# Calculated transverse speed of sound, elastic constant C12, Poisson's ratio and Young's modulus for crystals that contain gallium

We calculated the transverse speed of sound, elastic constant C12, Poisson's ratio and Young's modulus of 14 crystals that contain gallium with MACE-MPA-0 in MACE, and the table collects the results.

\begin{tabular}{lrrrrr}
\hline
crystal & structure & transverse speed of sound (km/s) & C12 (GPa) & Poisson's ratio & Young's modulus (GPa) \\
\hline
GaAu5P & P4/mmm & 0.7 & 82.8 & 0.463 & 20.7 \\
Ga2FeTe4 & P-42m & 1.8 & 26.2 & 0.277 & 45.5 \\
GaIn3Sb4 & P-43m & 1.9 & 35.5 & 0.307 & 49.8 \\
LiGa3As2Se2 & P-4m2 & 2.2 & 15.3 & 0.277 & 59.0 \\
Sr6GaN5 & P6\_3/mcm & 2.5 & 46.4 & 0.306 & 70.0 \\
GaInS3 & P6\_3/mmc & 2.5 & 77.9 & 0.343 & 74.3 \\
YGa2N3 & P-3m1 & 2.4 & 119.1 & 0.389 & 109.4 \\
AlGa3In4N8 & P-4 & 3.2 & 105.3 & 0.294 & 163.7 \\
Al3GaPN3 & P3m1 & 4.4 & 89.8 & 0.285 & 182.5 \\
LuGa2InO6 & P-3m1 & 3.2 & 125.5 & 0.308 & 192.2 \\
ScGaO3 & R3c & 3.9 & 149.8 & 0.306 & 196.3 \\
ScGaO3 & R32 & 3.9 & 140.8 & 0.311 & 200.4 \\
Ga3In2N5 & R-3m & 3.5 & 134.5 & 0.283 & 245.2 \\
ScGaN2 & P4/mmm & 4.5 & 67.9 & 0.258 & 279.4 \\
\hline
\end{tabular}

The Young's modulus and the transverse speed of sound tend to rise together: a higher Young's modulus usually means a higher transverse speed of sound. For Ga3In2N5 and Al3GaPN3, the Young's modulus is 245.2 GPa and 182.5 GPa, and the transverse speed of sound is 3.5 km/s and 4.4 km/s. Here the crystal with the higher Young's modulus has the lower transverse speed of sound, against the tendency. Some of the crystals here exist only on paper. Calculations of this type do not decide whether they can be made.